What follows is a table of 7 films that contain silicon with their surface energy, work function and mean nearest-neighbour distance, each value calculated with revPBE in SIESTA 5.4.2.

| crystal | crystal structure | film | surface energy (J/m²) | work function (eV) | mean nearest-neighbour distance (Å) |
|---|---|---|---|---|---|
| Pt2Si(101) | I4/mmm | 9.9 Å | 1.3 | 4.7 | 2.4344 |
| HfNi2Si2(100) | I4/mmm | 7.5 Å | 2.3 | 4.3 | 2.3758 |
| ZrCo2Si2(100) | I4/mmm | 3.7 Å | 2.4 | 4.3 | 2.3431 |
| TiVSi4(010) | Amm2 | 6.9 Å | 1.7 | 4.2 | 2.4703 |
| CaSi2(10-11) | R-3m | 12.9 Å | 0.9 | 3.7 | 2.6296 |
| TiSi(010) | Cmmm | 4.1 Å | 1.0 | 3.2 | 2.6449 |
| Y2AlSi2Sn(010) | C2/m | 4.2 Å | 0.9 | 3.0 | 2.6932 |

No crystal in the table has a mean nearest-neighbour distance above that of Y2AlSi2Sn(010), which is 2.6932 Å, or below that of ZrCo2Si2(100), which is 2.3431 Å. The surface energy tends to move opposite to the mean nearest-neighbour distance, in the sense that crystals whose mean nearest-neighbour distance is larger mostly have a lower surface energy. Not every pair fits, though. TiVSi4(010) has a mean nearest-neighbour distance of 2.4703 Å and Pt2Si(101) one of 2.4344 Å, so TiVSi4(010) is the one with the larger mean nearest-neighbour distance, and still its surface energy of 1.7 J/m² is higher than the 1.3 J/m² of Pt2Si(101).